# Films that contain niobium: mean nearest-neighbour distance, surface energy and density of states near the Fermi level

We report here the mean nearest-neighbour distance, surface energy and density of states near the Fermi level of 14 films that contain niobium, each calculated with PBEsol in Quantum ESPRESSO.

```
crystal             crystal structure    film  mean nearest-neighbour distance (Å)  surface energy (J/m²)  DOS within 0.2 eV of the Fermi level (states/eV per atom)
NbVO4(100)                    P-42_1m   7.0 Å                               1.8850                  1.069                                                       0.49
NbCu(10-10)                 NiAs type   6.9 Å                               2.3589                  1.162                                                       0.56
TiNbSi2(010)                     Immm   8.9 Å                               2.5689                  1.506                                                       0.65
ZrHfNbN3(010)                    Imm2   8.9 Å                               2.1817                  1.672                                                       0.41
Ti2NbAl3(10-10)                 P-3m1   3.9 Å                               2.6688                  2.066                                                       1.06
Nb2CS(11-20)                 P6_3/mmc   8.2 Å                               2.2336                  2.212                                                       0.54
NbN(10-10)                  NiAs type   5.1 Å                               2.1170                  2.480                                                       0.78
TaNb2Ru9(0001)                  P-3m1  20.0 Å                               2.6661                  2.588                                                       1.08
ZrNbN2(11-20)                   P-6m2   6.1 Å                               2.0892                  2.647                                                       0.54
TaNbRu2(110)                   P4/mmm   8.6 Å                               2.6259                  2.652                                                       0.96
TiNb3Al2Ru6(10-10)              P-3m1  11.3 Å                               2.5574                  2.937                                                       0.58
Nb2WMo2(110)                     C2/m   8.5 Å                               2.6124                  3.165                                                       0.82
NbVN2(11-20)                    P-6m2   4.3 Å                               1.9878                  3.195                                                       0.87
NbW2Mo(010)                      Cmm2   6.7 Å                               2.6981                  3.289                                                       0.96
```

Among the crystals listed, the highest density of states near the Fermi level is found for TaNb2Ru9(0001), at 1.08 states/eV per atom, while ZrHfNbN3(010) has the lowest, at 0.41 states/eV per atom. Crystals with a larger mean nearest-neighbour distance tend to have a higher density of states near the Fermi level as well. For NbCu(10-10) and NbVN2(11-20), the trend does not hold: the mean nearest-neighbour distance is 2.3589 Å for NbCu(10-10) and 1.9878 Å for NbVN2(11-20), whereas the density of states near the Fermi level is 0.56 states/eV per atom and 0.87 states/eV per atom, respectively, so the density of states near the Fermi level of NbCu(10-10) is lower.